The following values of the volume per atom and density refer to 11 crystals of space group P-3m1 and were obtained from SevenNet-l3i5+D3(BJ) calculations performed with SevenNet 0.13.0. The column giving the mean atomic mass follows from the formula and therefore carries no computational uncertainty.

```
crystal,volume per atom (Å³),mean atomic mass (u),density (g/cm³)
Gd2O3,14.145,72.5,8.51
Ba3Hf2SnO9,14.523,68.8,7.86
CeCuGeH,15.372,69.3,7.49
Sr5Ta2Nb2O15,13.512,51.1,6.28
HfSn3Se8,25.816,97.2,6.25
La2SO2,19.467,68.4,5.83
SrCd2P2,23.311,74.9,5.33
Mg2SnO4,12.119,33.0,4.53
Mg2GeO4,11.068,26.5,3.97
Mg3As2,20.538,44.6,3.60
Mg2SiO4,10.489,20.1,3.18
```

The volume per atom ranges from 10.489 Å³ for Mg2SiO4 to 25.816 Å³ for HfSn3Se8. The volume per atom and the mean atomic mass tend to increase together: where the volume per atom is larger, the mean atomic mass is mostly higher too.

The tendency does not hold for Mg3As2 and Gd2O3. With a volume per atom of 20.538 Å³, Mg3As2 exceeds Gd2O3 (14.145 Å³) in this respect, but its mean atomic mass of 44.6 u is lower than that of Gd2O3, which is 72.5 u. The 7 crystals that contain oxygen have a mean volume per atom of 13.618 Å³, against 21.259 Å³ for the remaining entries.